**Films with (001) faces and their surface energy, mean nearest-neighbour distance and work function**

Below, the table shows the surface energy, mean nearest-neighbour distance and work function of 11 films with (001) faces, as we calculate them with PBE in CP2K 2026.2.

| crystal | crystal structure | film | surface energy (J/m²) | mean nearest-neighbour distance (Å) | work function (eV) |
|---|---|---|---|---|---|
| LaSb(001) | rock salt | 12.9 Å | 0.5 | 3.23 | 3.917 |
| Pb3Se2S(001) | Immm | 6.5 Å | 0.5 | 2.98 | 4.428 |
| HfGe2(001) | Cmcm | 9.4 Å | 1.2 | 2.68 | 4.152 |
| CaSi(001) | Cmcm | 3.9 Å | 0.9 | 2.68 | 2.875 |
| TiSe(001) | Pnma | 6.2 Å | 0.8 | 2.57 | 4.087 |
| TiC(001) | rock salt | 8.6 Å | 1.7 | 2.12 | 4.426 |
| Ta2VC3(001) | Immm | 9.2 Å | 3.5 | 2.12 | 4.003 |
| TiN(001) | rock salt | 10.4 Å | 1.3 | 2.08 | 2.920 |
| Ti2N(001) | I4_1/amd | 11.0 Å | 1.9 | 2.06 | 3.440 |
| VB(001) | Cmcm | 4.5 Å | 3.9 | 1.96 | 4.239 |
| RhO2(001) | rutile | 9.3 Å | 1.9 | 1.93 | 5.587 |

The mean nearest-neighbour distance and the surface energy mostly move in opposite directions: a larger mean nearest-neighbour distance usually comes with a lower surface energy. The trend breaks for HfGe2(001) and TiSe(001). Although the mean nearest-neighbour distance of HfGe2(001) is larger (2.68 Å, compared with 2.57 Å for TiSe(001)), the surface energy of HfGe2(001) is higher (1.2 J/m², compared with 0.8 J/m²). With a mean nearest-neighbour distance of 2.12 Å for Ta2VC3(001) and 2.08 Å for TiN(001), the two crystals are almost equal in this respect, yet the surface energy is 3.5 J/m² for Ta2VC3(001) and 1.3 J/m² for TiN(001).